For 6 crystals of space group I4/m that contain nitrogen, we calculated elastic constant C13, lattice parameter a and Young's modulus with PBEsol as implemented in VASP 6.6.1, and the results are collected below.

| crystal | C13 (GPa) | a (Å) | Young's modulus (GPa) |
|---|---|---|---|
| YAl4N5 | 129.48 | 6.63 | 360.4 |
| Sc4GaN5 | 121.60 | 7.00 | 346.7 |
| Sc4InN5 | 120.37 | 7.14 | 345.4 |
| Sc4AlN5 | 118.14 | 6.95 | 392.4 |
| YSc4N5 | 99.22 | 7.20 | 364.3 |
| YIn4N5 | 114.22 | 7.37 | 251.9 |

The lattice parameter a and the elastic constant C13 tend to move in opposite directions: where the lattice parameter a is larger, the elastic constant C13 is mostly lower. Look at Sc4GaN5 and Sc4AlN5 to see that the rule is not strict: Sc4GaN5 has a larger lattice parameter a (7.00 Å against 6.95 Å), but a higher elastic constant C13 (121.60 GPa against 118.14 GPa). Here the lattice parameter a increases step by step as one element moves down its group: Sc4AlN5 6.95 Å, Sc4GaN5 7.00 Å, Sc4InN5 7.14 Å.